Table of Debye temperature, Poisson's ratio, lattice parameter a and bulk modulus for crystals of space group P3_121

The table lists the Debye temperature, Poisson's ratio, lattice parameter a and bulk modulus of 6 crystals of space group P3_121, calculated with PET-OMAD-S in UPET.

```
crystal  elastic Debye temperature (K)  Poisson's ratio   a (Å)  bulk modulus (GPa)
SiO2                            545.08             0.07  4.9575               33.43
Te                              208.44             0.18  4.3427               33.13
HgTe                            128.83             0.32  4.5056               31.87
BeH2                            909.57             0.17  4.1057               28.97
BeCl2                           310.38             0.23  5.7256               21.63
BeF2                            448.66             0.08  4.7590               19.12
```

Of all entries, HgTe has the highest Poisson's ratio (0.32) and SiO2 the lowest (0.07). A higher Debye temperature tends to go with a lower Poisson's ratio. Exceptions exist. For BeH2, the Debye temperature is 909.57 K and the Poisson's ratio 0.17, for SiO2 they are 545.08 K and 0.07, so the Debye temperature of BeH2 is higher while its Poisson's ratio is higher.